### On the density of states near the Fermi level, shear modulus and heat capacity at 300 K of crystals of space group Cmmm that contain aluminium

The table below lists the density of states near the Fermi level, shear modulus and heat capacity at 300 K of 9 crystals of space group Cmmm that contain aluminium. All values were calculated with PBEsol using VASP 6.6.1.

\begin{tabular}{lrrr}
\hline
crystal & DOS within 0.2 eV of the Fermi level (states/eV per atom) & shear modulus (GPa) & isobaric heat capacity at 300 K (J/(K·mol of atoms)) \\
\hline
TiTaAl6 & 0.3 & 102.2 & 22.4 \\
TiAl2 & 0.4 & 85.8 & 22.5 \\
Al3Ni5 & 0.5 & 83.0 & 22.9 \\
AlMo & 0.6 & 84.7 & 23.0 \\
TiAl3 & 0.5 & 59.3 & 23.1 \\
Al3Pd5 & 0.3 & 71.0 & 23.9 \\
Al3Cu & 0.3 & 43.6 & 24.0 \\
Al3Pt5 & 0.3 & 82.9 & 24.0 \\
Al3Ag & 0.4 & 31.8 & 24.5 \\
\hline
\end{tabular}

Among the crystals listed, TiTaAl6 has the highest shear modulus, at 102.2 GPa, whereas the lowest shear modulus, 31.8 GPa, belongs to Al3Ag. The heat capacity at 300 K tends to be lower where the shear modulus is higher. The tendency does not hold for Al3Pt5 and TiAl3. Here Al3Pt5 has the higher shear modulus (82.9 GPa, against 59.3 GPa for TiAl3), but its heat capacity at 300 K, 24.0 J/(K·mol of atoms), is higher than the 23.1 J/(K·mol of atoms) found for TiAl3. When one element is exchanged for its heavier homologue down the group, as in Al3Ni5 83.0 GPa, Al3Pd5 71.0 GPa, Al3Pt5 82.9 GPa, the shear modulus does not change in a single direction.